The gap between filled and empty levels and maximum shift of a host atom in this table came from r2SCAN+rVV10 calculations run in VASP 6.6.1, one for each of the 11 point defects in crystals that contain tungsten.

| crystal | crystal structure | defect | gap between filled and empty levels (eV) | max. shift of a host atom (Å) |
|---|---|---|---|---|
| WMoTeSe3 | P3m1 | Se vacancy (site 1 of 3), cell of 23 atoms | 0.1 | 0.038 |
| WSeS | P-6m2 | S vacancy, cell of 23 atoms | 0.3 | 0.040 |
| W2TeSe3 | P3m1 | Se-on-Te antisite (site 1 of 2), cell of 36 atoms | 0.7 | 0.052 |
| W3MoS8 | Pmm2 | Mo-on-S antisite (site 2 of 4), cell of 24 atoms | 0.2 | 0.057 |
| W2Te2SeS | P3m1 | S-on-Te antisite (site 1 of 2), cell of 24 atoms | 0.4 | 0.063 |
| W4TeSe7 | P3m1 | Se vacancy (site 6 of 7), cell of 35 atoms | 0.5 | 0.084 |
| WMo3Te8 | Pmm2 | Te vacancy (site 2 of 4), cell of 23 atoms | 0.2 | 0.091 |
| WS2 | P6_3/mmc | O interstitial, cell of 25 atoms | 0.9 | 0.112 |
| W2Mo2Te5Se3 | P3m1 | Se vacancy (site 3 of 3), cell of 35 atoms | 0.4 | 0.145 |
| WTe2 | P6_3/mmc | W interstitial, cell of 25 atoms | 0.0 | 1.527 |
| WMo3Te5S3 | Cm | Mo vacancy (site 3 of 3), cell of 23 atoms | 0.2 | 1.930 |

Knowing the gap between filled and empty levels of a crystal in this set told us little about its maximum shift of a host atom. The 6 crystals that contain selenium had a mean maximum shift of a host atom of 0.070 Å, compared with 0.743 Å for the others. Of all the crystals, the Mo vacancy in WMo3Te5S3 had the largest maximum shift of a host atom, 1.930 Å, and the Se vacancy in WMoTeSe3 had the smallest maximum shift of a host atom, 0.038 Å.